For 9 crystals of two elements, the density of states near the Fermi level and Fermi velocity were calculated with LDA+SOC, using Elk. The results are given in the table below. The crystal structures had been relaxed with r2SCAN before these calculations. The mean atomic masses are obtained from the formulas, not from the calculations.

| crystal | structure | DOS within 0.2 eV of the Fermi level (states/eV per atom) | mean atomic mass (u) | mean Fermi velocity (×10⁵ m/s) |
|---|---|---|---|---|
| TaRu | CsCl type | 1.58 | 141 | 3.290 |
| AlRu | CsCl type | 0.78 | 64 | 5.572 |
| MoB2 | P6/mmm | 0.49 | 39 | 6.409 |
| VB2 | P6/mmm | 0.41 | 24 | 4.851 |
| Al2Pt | antifluorite | 0.39 | 83 | 9.521 |
| LiAl2 | fluorite | 0.38 | 20 | 10.867 |
| Al2Au | antifluorite | 0.29 | 84 | 10.334 |
| TiRu | CsCl type | 0.26 | 74 | 7.094 |
| HfRu | CsCl type | 0.25 | 140 | 6.728 |

In most cases, the crystals with a higher Fermi velocity are those with a lower density of states near the Fermi level. One exception concerns LiAl2 and HfRu. The Fermi velocity is higher for LiAl2 (10.867 ×10⁵ m/s) than for HfRu (6.728 ×10⁵ m/s), while the density of states near the Fermi level of LiAl2, at 0.38 states/eV per atom, is higher than that of HfRu, at 0.25 states/eV per atom. The highest density of states near the Fermi level in the table belongs to TaRu, at 1.58 states/eV per atom, and the lowest to HfRu, at 0.25 states/eV per atom.